## Band gap and effective electron mass for a set of crystals that contain zinc

Calculations with r2SCAN in VASP 6.6.1 provided the band gap and effective electron mass of 6 crystals that contain zinc, which are summarized in the table below. Before these calculations, all structures were relaxed with PBE.

| crystal | band gap (eV) | electron mass (mₑ) |
|---|---|---|
| Zn2Cd6Se5S3 (Cm) | 1.19 | 0.120 |
| MgZn4S5 (R3m) | 2.70 | 0.205 |
| Zn3CdS4 (Amm2) | 2.09 | 0.180 |
| Zn3CdO4 (Cm) | 0.72 | 0.136 |
| MgZnRh4O8 (F-43m) | 1.23 | 0.596 |
| ZnCdSe2 (P3m1) | 1.15 | 0.105 |

When the crystals are compared pairwise, the one with the larger band gap mostly has the larger effective electron mass too. An exception is found in Zn2Cd6Se5S3 and Zn3CdO4. The band gap is 1.19 eV for Zn2Cd6Se5S3 and 0.72 eV for Zn3CdO4, so Zn2Cd6Se5S3 has the larger band gap, while its effective electron mass, 0.120 mₑ, is smaller than that of Zn3CdO4, 0.136 mₑ. The band gap ranges from 0.72 eV for Zn3CdO4 to 2.70 eV for MgZn4S5.